Results for crystals of the Cu3Au type: longitudinal speed of sound and lattice parameter a

In this experiment the longitudinal speed of sound and lattice parameter a of 15 crystals of the Cu3Au type were computed with r2SCAN, and GPAW was used for all runs. The table collects the results.

| crystal | longitudinal speed of sound (km/s) | a (Å) |
|---|---|---|
| FeNi3 | 6.35 | 3.52 |
| GaRu3 | 5.40 | 3.81 |
| FePd3 | 5.11 | 3.87 |
| TaRu3 | 5.86 | 3.88 |
| ZrZn3 | 4.86 | 4.04 |
| LiAu3 | 3.18 | 4.05 |
| Mg3P | 5.75 | 4.22 |
| YGa3 | 4.52 | 4.24 |
| YAl3 | 6.85 | 4.24 |
| Mg3Sb | 4.56 | 4.47 |
| YIn3 | 3.70 | 4.61 |
| CaIn3 | 3.48 | 4.67 |
| YTl3 | 2.69 | 4.72 |
| LaTl3 | 2.71 | 4.85 |
| CaPb3 | 2.64 | 4.91 |

Crystals with a larger lattice parameter a tend to have a lower longitudinal speed of sound. Compare YAl3 with FePd3: although YAl3 has the larger lattice parameter a, 4.24 Å as opposed to 3.87 Å, its longitudinal speed of sound (6.85 km/s) is higher than that of FePd3 (5.11 km/s).

A further exception is Mg3Sb: its lattice parameter a of 4.47 Å is larger than that of LiAu3 (4.05 Å), yet its longitudinal speed of sound of 4.56 km/s is higher than that of LiAu3, which is 3.18 km/s. Moving one element down its group gives the series YAl3 6.85 km/s, YGa3 4.52 km/s, YIn3 3.70 km/s, YTl3 2.69 km/s, and the longitudinal speed of sound falls throughout. The longitudinal speed of sound spans from 2.64 km/s for CaPb3 to 6.85 km/s for YAl3.